Table of mean nearest-neighbour distance and maximum zone-centre phonon frequency without LO shift for crystals of space group Cmc2_1

The table below lists the mean nearest-neighbour distance and maximum zone-centre phonon frequency without LO shift of 14 crystals of space group Cmc2_1, calculated with PET-OMAD-S in UPET.

```
crystal,mean nearest-neighbour distance (Å),"max. phonon at Γ, no LO shift (cm⁻¹)"
Si2N2O,1.67,1055.5
InB2N3,1.67,1032.3
Si2As2O,1.94,844.9
Si2SnC3,1.93,806.9
Sc2AlN3,1.97,696.7
WP2,2.27,520.3
MoAsP,2.36,418.9
Pt4Si3Ge,2.43,401.9
Mg2PbSe2S,2.54,341.4
Mg2CdSeS2,2.48,341.1
Mg2HgSe2S,2.50,338.3
CdHg2SeS2,2.55,280.7
CdHg2Se2S,2.57,268.7
LiSnSb,2.94,244.2
```

As a rule, though with some exceptions, the mean nearest-neighbour distance is smaller for crystals whose maximum zone-centre phonon frequency without LO shift is higher. Compared with Si2SnC3, Si2As2O has a higher maximum zone-centre phonon frequency without LO shift (844.9 cm⁻¹ versus 806.9 cm⁻¹) but a larger mean nearest-neighbour distance (1.94 Å versus 1.93 Å), contrary to the general pattern.